Calculated distance to the site's neighbours and change in volume per atom of point defects in crystals that contain gold

We calculated the distance to the site's neighbours and change in volume per atom of 9 point defects in crystals that contain gold with PBEsol, using VASP, and the results are given below.

| crystal | crystal structure | defect | mean distance to neighbours (Å) | change in volume (%) |
|---|---|---|---|---|
| Ca2AuN | Cmcm | 12.5% Bi | 3.30 | 2.0 |
| Au4Pt | R-3m | Pb-doped, cell of 35 atoms | 2.91 | 1.7 |
| CaAuAs | P6_3/mmc | 25% La | 3.25 | 1.6 |
| AuPt3 | Cmmm | 16.7% Ag | 2.81 | 1.0 |
| Li2Ag3Au3 | P-6m2 | 25% Ga | 2.83 | 0.8 |
| CuAu3Sn4 | P2/m | 16.7% Ga | 2.79 | 0.4 |
| CuAu2Sn3 | P-3m1 | 25% Ag | 2.79 | −0.1 |
| AuSn | NiAs type | 6.25% Ti | 2.75 | −1.1 |
| Zn3Ni3Au2 | P-4m2 | 25% Li | 2.62 | −2.1 |

Of all entries, the change in volume per atom was largest for Ca2AuN with 12.5% Bi (2.0 %) and smallest for Zn3Ni3Au2 with 25% Li (−2.1 %). Crystals with a larger distance to the site's neighbours mostly had a larger change in volume per atom as well. This did not hold for CaAuAs with 25% La and Pb-doped Au4Pt. CaAuAs with 25% La had a larger distance to the site's neighbours (3.25 Å, against 2.91 Å for Pb-doped Au4Pt), and yet its change in volume per atom was smaller: 1.6 % against 1.7 %.